Point defects in crystals that contain tellurium: distance to the site's neighbours and substitution energy

We calculated distance to the site's neighbours and substitution energy for 12 point defects in crystals that contain tellurium with PBE, using the unnamed code, and put the results in the table below.

| crystal | crystal structure | defect | mean distance to neighbours (Å) | substitution energy (eV) |
|---|---|---|---|---|
| Li2ZrTeO6 | R3 | Ni-doped, cell of 40 atoms | 2.0578 | 3.786 |
| Mg3TeS2 | P3m1 | Sb-doped, cell of 24 atoms | 3.0014 | 3.291 |
| LaTe | rock salt | Hf-doped, cell of 32 atoms | 3.0445 | 3.275 |
| Cd5Te4Se | R3m | Bi-doped, cell of 40 atoms | 2.8914 | 1.781 |
| InTe | – | Sb-doped, sheet, cell of 36 atoms | 2.8171 | 1.387 |
| Bi2Sb2As2Te7Se2 | – | P-doped, sheet, cell of 30 atoms | 2.9596 | 1.339 |
| CdHg2Te3 | C2 | Cu-doped, cell of 24 atoms | 2.5358 | 0.781 |
| GaInTe2 | – | Zn-doped, sheet, cell of 36 atoms | 2.6920 | 0.541 |
| ZrGeTe | P4/nmm | P-doped, cell of 24 atoms | 3.1667 | 0.132 |
| HgTe | P3_221 | I-doped, cell of 24 atoms | 3.0074 | 0.035 |
| CdPbTe2 | R-3m | I-doped, cell of 28 atoms | 3.3664 | −0.313 |
| Mo2TeSe2S | – | Ta-doped, sheet, cell of 36 atoms | 2.6850 | −0.517 |

If you try to line up substitution energy against distance to the site's neighbours here, no pattern really shows up.